I ran r2SCAN calculations in VASP for 12 point defects in crystals that contain molybdenum. The table gives their change in volume per atom and substitution energy.

| crystal | crystal structure | defect | change in volume (%) | substitution energy (eV) |
|---|---|---|---|---|
| Mo3Se4 | R-3 | Te-doped, cell of 28 atoms | 0.75 | 0.53 |
| TiMoN2 | P6_3/mmc | Nb-doped, cell of 32 atoms | 0.63 | -1.65 |
| WMoO6 | P4mm | Cr-doped, cell of 32 atoms | -1.28 | 3.39 |
| Na2MoO4 | spinel | Mn-doped, cell of 28 atoms | -2.55 | 2.18 |
| MoSiC2 | P6_3mc | P-doped, cell of 32 atoms | 2.80 | -1.03 |
| W3MoN4 | P-6m2 | F-doped, cell of 24 atoms | 2.39 | 0.91 |
| Mo3Sn | Pm-3n | Pb-doped, cell of 32 atoms | 0.43 | 1.45 |
| Mo3Si | Pm-3n | Ge-doped, cell of 32 atoms | 0.38 | 0.67 |
| Ni2MoSi3 | R3m | Ga-doped, cell of 24 atoms | 0.86 | -0.07 |
| Mo3Ge | Pm-3n | Sb-doped, cell of 32 atoms | 1.25 | 1.13 |
| MoSi2 | P6_222 | Sb-doped, cell of 27 atoms | 3.01 | 3.11 |
| Al5Mo | P6_322 | Pb-doped, cell of 36 atoms | 2.22 | 2.46 |

For change in volume per atom, Sb-doped MoSi2 is at the top with 3.01 %. Mn-doped Na2MoO4 is at the bottom with -2.55 %. Sorting by change in volume per atom doesn't bring the substitution energy into any clear order.